### Films that contain gold: surface energy and mean nearest-neighbour distance

Below are SevenNet-l3i5 results for 15 films that contain gold. The calculations were run in SevenNet 0.13.0 and give the surface energy and mean nearest-neighbour distance of each crystal.

```
crystal            crystal structure    film  surface energy (J/m²)  mean nearest-neighbour distance (Å)
Au2O3(010)                      Fdd2   6.5 Å                   0.86                               1.9866
AuO(110)                      P2_1/c  10.9 Å                   0.64                               2.0326
InAu3O2(0001)                   R-3m  13.5 Å                   0.14                               2.0877
BeAu(001)                      P2_13  11.6 Å                   0.82                               2.3206
CoAuAs2(11-20)                 P-3m1   3.8 Å                   0.64                               2.3840
CoAuSe4(010)                  P2_1/c   6.0 Å                   0.17                               2.3845
Al2Tl2CoAu(11-20)               R-3m   6.3 Å                   0.77                               2.5284
TiAu(110)                       Pmma   7.3 Å                   1.12                               2.6804
Mg3Au(0001)                 P6_3/mmc  12.7 Å                   0.63                               2.7747
VAu4(110)                       I4/m  13.8 Å                   0.85                               2.7970
AuSn(10-10)                NiAs type   3.8 Å                   0.27                               2.8281
Ag2Au7(10-10)                  P-31m   8.6 Å                   0.97                               2.8583
BaAu5(10-10)                  P6/mmm   4.0 Å                   0.65                               2.8710
SrAu2(11-20)                  P6/mmm   4.8 Å                   0.56                               2.9965
Ca3Au(010)                      Pnma   4.9 Å                   0.26                               3.0187
```

Surface energy and mean nearest-neighbour distance show no clear relation in this table. The surface energy of TiAu(110) is the highest in this set, at 1.12 J/m². At the other end, InAu3O2(0001) has a surface energy of 0.14 J/m². In surface energy, AuO(110) and Mg3Au(0001) are almost the same, with 0.64 J/m² and 0.63 J/m². In mean nearest-neighbour distance, they differ markedly, with 2.0326 Å and 2.7747 Å.